# Values of maximum atomic spin moment and gap between filled and empty levels for point defects in crystals that contain oxygen

For 12 point defects in crystals that contain oxygen, the maximum atomic spin moment and gap between filled and empty levels were computed with BEEF-vdW using VASP, and the results are given in the table. For the relaxation of the structures, which was done first, HSE06 was used.

```
crystal    crystal structure                                       defect  max. spin moment of an atom (μB)  gap between filled and empty levels (eV)
YGaO3                   Pnma                    P-doped, cell of 40 atoms                              0.34                                       1.0
Y2O3                    Ia-3                    H-doped, cell of 40 atoms                              0.14                                       0.9
Sr2Hf3O8                C2/m                    P-doped, cell of 26 atoms                              0.34                                       0.8
CaGe2O5                 Pbam                    P-doped, cell of 32 atoms                              0.36                                       0.7
SrZrO3                  Pnma                                      4.17% P                              0.33                                       0.6
Si2N2O                Cmc2_1  middle pair of Nb dopants, cell of 40 atoms                              0.73                                       0.6
SnO2                P4_2/mnm                   Ru-doped, cell of 24 atoms                              1.44                                       0.5
Li2O                    Pnma                   As-doped, cell of 48 atoms                              0.32                                       0.5
LiLa2FeO6                R-3                                      16.7% S                              2.38                                       0.5
HfO2                  Pca2_1                                      6.25% H                              0.19                                       0.4
AlWO4                   C2/m                   Br-doped, cell of 36 atoms                              0.28                                       0.2
Ni2SiO4               spinel                   Pt-doped, cell of 28 atoms                              1.58                                       0.1
```

No clear relation between the gap between filled and empty levels and the maximum atomic spin moment is apparent in this table. Of the crystals listed, P-doped YGaO3 has the largest gap between filled and empty levels, at 1.0 eV, and Pt-doped Ni2SiO4 has the smallest, at 0.1 eV.